The table below lists the density of states near the Fermi level, density, formation energy and volume per atom of 9 crystals that contain nitrogen, calculated with PBEsol in VASP 6.6.1. It should be kept in mind that such calculations do not show whether every one of these crystals can be made. Some are known only as hypothetical structures.

| crystal | DOS within 0.2 eV of the Fermi level (states/eV per atom) | density (g/cm³) | formation energy (eV/atom) | volume per atom (Å³) |
|---|---|---|---|---|
| Ti4C3N (R-3m) | 0.21 | 5.1 | -1.2001 | 9.8 |
| HfTi3N4 (C2/m) | 0.40 | 7.9 | -1.9438 | 9.9 |
| Ti4AlN5 (R-3m) | 0.30 | 5.2 | -1.8144 | 9.1 |
| MnN (rock salt) | 0.60 | 6.9 | -0.3681 | 8.3 |
| Zr2Ti3N5 (Immm) | 0.37 | 6.3 | -1.9051 | 10.4 |
| Zr3HfNbN5 (Imm2) | 0.35 | 8.9 | -1.8241 | 11.4 |
| SnCN2 (Ima2) | 0.08 | 6.3 | 0.6338 | 10.5 |
| Ta2NbCN2 (P3m1) | 0.40 | 12.6 | -1.0205 | 10.8 |
| Al2GaSb2N (Cm) | 0.13 | 5.0 | -0.2190 | 21.0 |

SnCN2 shows the lowest density of states near the Fermi level (0.08 states/eV per atom), and MnN the highest (0.60 states/eV per atom). Crystals with a higher density tend to have a higher density of states near the Fermi level as well, although the trend is not strict. Compare Zr3HfNbN5 with MnN. The density is 8.9 g/cm³ for Zr3HfNbN5 and 6.9 g/cm³ for MnN, so it is higher for Zr3HfNbN5, yet the density of states near the Fermi level of Zr3HfNbN5, 0.35 states/eV per atom, is lower than the 0.60 states/eV per atom of MnN.